### Calculated quasiparticle mass enhancement, maximum lasting d-shell moment and Sommerfeld coefficient for crystals of two elements

This entry covers 17 crystals of two elements. Their quasiparticle mass enhancement, maximum lasting d-shell moment and Sommerfeld coefficient come from PBEsol+DMFT calculations run in w2dynamics 1.1.5 on the bands of Quantum ESPRESSO 7.5. All calculations start from structures that had already been relaxed with PBEsol. DMFT describes the paramagnet at 600 K. The mean atomic mass needs no calculation, since the formula alone fixes it.

```
crystal    structure  mass enhancement  max. lasting moment of a d shell (μB)  mean atomic mass (u)  Sommerfeld coefficient γ (mJ/(K²·mol of atoms))
VAl3          I4/mmm             1.254                                   0.17                    33                                              0.8
VS2           rutile             1.406                                   0.40                    38                                              2.9
Mn4Al3        I4/mmm             1.515                                   0.44                    43                                              3.2
CuS      zinc blende             1.037                                   0.03                    48                                              1.9
Mn3Si          Pm-3n             1.833                                   0.72                    48                                              8.3
Mn3Si       P6_3/mmc             2.607                                   1.16                    48                                             12.2
MoN        rock salt             1.229                                   0.22                    55                                              2.5
FeCo         WC type             1.743                                   0.66                    57                                              6.8
NbS        NiAs type             1.117                                   0.14                    62                                              1.8
Co3As          Pm-3n             2.249                                   0.74                    63                                             17.0
PdSe2           Pa-3             1.087                                   0.08                    88                                              1.7
Mn3Pt       P6_3/mmc             1.439                                   0.25                    90                                              1.7
VPd3          I4/mmm             1.714                                   0.94                    93                                              3.6
CoW             Pmma             1.238                                   0.17                   121                                              2.4
CoW             R-3m             1.515                                   0.35                   121                                              4.3
WMo        CsCl type             1.056                                   0.07                   140                                              1.5
VPt4            I4/m             1.101                                   0.34                   166                                              3.5
```

A larger Sommerfeld coefficient tends to come with a larger maximum lasting d-shell moment in this table. CuS does not fit this tendency. Its Sommerfeld coefficient is larger than that of VAl3 (1.9 mJ/(K²·mol of atoms) against 0.8 mJ/(K²·mol of atoms)), yet its maximum lasting d-shell moment is smaller (0.03 μB against 0.17 μB).